**Crystals of four elements, with mean nearest-neighbour distances**

We calculated the mean nearest-neighbour distances of 9 crystals of four elements with r2SCAN, using VASP. The table collects the results. The mean atomic mass is read off the formula. It is not an output of the calculations.

| crystal | structure | mean nearest-neighbour distance (Å) | mean atomic mass (u) |
|---|---|---|---|
| Ga3CuP2Te2 | P-4m2 | 2.448 | 73.73 |
| NaLaBiI | P4/mmm | 3.277 | 124.44 |
| TiNb2MoS8 | Pm | 2.397 | 48.84 |
| HfGeSn2Sb4 | Cm | 2.718 | 121.95 |
| ScTaCdAs | Pmmn | 2.618 | 103.31 |
| MgZnSn2As4 | I-42m | 2.520 | 78.35 |
| Ga3In3Sb5As | Cm | 2.648 | 103.11 |
| ZrRuPb2O6 | Fm-3m | 2.162 | 70.27 |
| Ti3V3Al2C4 | P-3m1 | 2.169 | 33.20 |

Crystals with a higher mean atomic mass mostly have a larger mean nearest-neighbour distance too. ScTaCdAs and Ga3In3Sb5As go against this. ScTaCdAs has the higher mean atomic mass, 103.31 u to 103.11 u, while its mean nearest-neighbour distance of 2.618 Å is smaller than the 2.648 Å of Ga3In3Sb5As.